### Computed ionisation energy and work function of selected sheets that contain sulfur

Listed here are 7 sheets that contain sulfur with their ionisation energy and work function. I obtained every value from PBE calculations run in GPAW.

| crystal | ionisation energy (eV) | work function (eV) |
|---|---|---|
| TiSeS | 6.1 | 5.51 |
| MoS2 | 6.0 | 5.78 |
| VS2 | 5.9 | 5.51 |
| CrCoS2Br2 | 5.8 | 5.78 |
| VSeS | 5.7 | 5.22 |
| W2Se3S | 5.2 | 5.10 |
| Zr2TeSeS2 | 5.0 | 4.97 |

The ionisation energy ranges from 5.0 eV for Zr2TeSeS2 to 6.1 eV for TiSeS. Crystals with a larger work function mostly have a higher ionisation energy as well. CrCoS2Br2 and TiSeS go against this: CrCoS2Br2 has the larger work function of the two (5.78 eV against 5.51 eV), yet its ionisation energy is lower (5.8 eV against 6.1 eV). Taking only the 4 crystals that contain selenium, the mean ionisation energy is 5.5 eV, compared with 5.9 eV for all other entries.